## Calculated minimum direct gap and ionisation energy of films that contain aluminium

This table gives the minimum direct gap and ionisation energy of 10 films that contain aluminium as calculated with PBE in SIESTA 5.4.2. The structures used here had been relaxed beforehand with a different method, r2SCAN.

```
crystal            crystal structure    film  minimum direct gap (eV)  ionisation energy (eV)
AlGa2Sb2As(11-20)               P3m1   6.4 Å                    0.420                     4.8
Al4GaSb4As(010)                   Cm   6.5 Å                    0.423                     4.8
AlGaIn4As6(010)                   Cm  18.9 Å                    0.631                     4.7
AlInP2(11-20)                    R3m   6.0 Å                    0.686                     5.3
AlIn2SbAs2(010)                 Imm2   8.6 Å                    0.829                     4.6
AlAs(110)                zinc blende  14.1 Å                    1.407                     5.2
AlBN2(010)                        Cm   5.3 Å                    1.948                     5.0
LaScAl2O6(100)                  Imm2   8.0 Å                    3.059                     6.1
AlGaO3(010)                       Cc   5.6 Å                    3.217                     7.0
ScAlO3(11-20)                    R-3  10.0 Å                    3.568                     6.2
```

The minimum direct gap spans from 0.420 eV for AlGa2Sb2As(11-20) to 3.568 eV for ScAlO3(11-20). In most pairs of crystals, the one with the higher ionisation energy also has the larger minimum direct gap. The tendency does not hold for AlGa2Sb2As(11-20) compared with AlIn2SbAs2(010). With 4.8 eV its ionisation energy is higher than the 4.6 eV of AlIn2SbAs2(010), while its minimum direct gap of 0.420 eV is smaller than 0.829 eV. Splitting the table into the 3 crystals that contain oxygen and the rest gives mean minimum direct gap values of 3.281 eV and 0.906 eV.